## Calculated volume per atom, Debye temperature and bulk modulus of crystals with the fluorite structure

This exercise uses calculated data for 12 crystals with the fluorite structure. The table gives volume per atom, Debye temperature and bulk modulus, obtained with r2SCAN in VASP.

```
crystal  volume per atom (Å³)  elastic Debye temperature (K)  bulk modulus (GPa)
MnAl2                    17.6                         357.85               79.11
IrSi2                    15.3                         231.28              198.62
ZrO2                     11.0                         641.63              257.13
CdF2                     13.1                         334.52              114.66
PtSn2                    22.6                         196.12              107.06
YH2                      11.7                         529.69               85.75
SrI2                     43.4                         120.75               23.59
HfO2                     10.6                         511.89              278.55
BaCl2                    33.4                         200.53               32.39
CaCl2                    25.1                         281.73               43.40
NiCu2                    13.2                          96.62              135.24
SrCl2                    28.5                         241.04               37.39
```

Compare any two crystals in the table. In most cases, the one with the higher bulk modulus has the smaller volume per atom. An exception to the trend: IrSi2 has a higher bulk modulus than YH2 (198.62 GPa against 85.75 GPa), but a larger volume per atom (15.3 Å³ against 11.7 Å³). Look at CaCl2 25.1 Å³, SrCl2 28.5 Å³, BaCl2 33.4 Å³. The crystals differ only in one element, which descends its group. The volume per atom increases throughout.